**Crystals of four elements: Poisson's ratios**

This table gives calculated values of the Poisson's ratios for 11 crystals of four elements. The calculations used r2SCAN+rVV10 as implemented in VASP. Unlike the other columns, the mean atomic mass is not calculated but taken from the formula of each crystal.

| crystal | structure | Poisson's ratio | mean atomic mass (u) |
|---|---|---|---|
| MgCdHgTe3 | P3m1 | 0.3534 | 120.02 |
| Y6AlGaC2 | Fm-3m | 0.1725 | 65.42 |
| GeSnTeSe | Pm | 0.2405 | 99.48 |
| Hf4TeSe6S | P3m1 | 0.2133 | 112.29 |
| WMoTe2S2 | P-6m2 | 0.2280 | 99.85 |
| AlGa2SbAs2 | P3m1 | 0.2555 | 73.01 |
| Ba2NiMoO6 | Fm-3m | 0.2745 | 52.53 |
| Sc2AlInN4 | Cmmm | 0.2160 | 35.97 |
| MgCdSeS | Pmm2 | 0.3662 | 61.94 |
| MgCdHgSe3 | P3m1 | 0.3731 | 95.70 |
| YSc2AlN4 | P2/m | 0.2214 | 32.73 |

The highest Poisson's ratio in the table belongs to MgCdHgSe3 (0.3731), the lowest to Y6AlGaC2 (0.1725). There is no obvious connection here between the mean atomic mass and the Poisson's ratio. A mean Poisson's ratio of 0.3642 is found for the 3 crystals that contain cadmium, against 0.2277 for all other entries.

Not all of these crystals have necessarily been made. Such calculations cannot tell which can be, and some exist only on paper.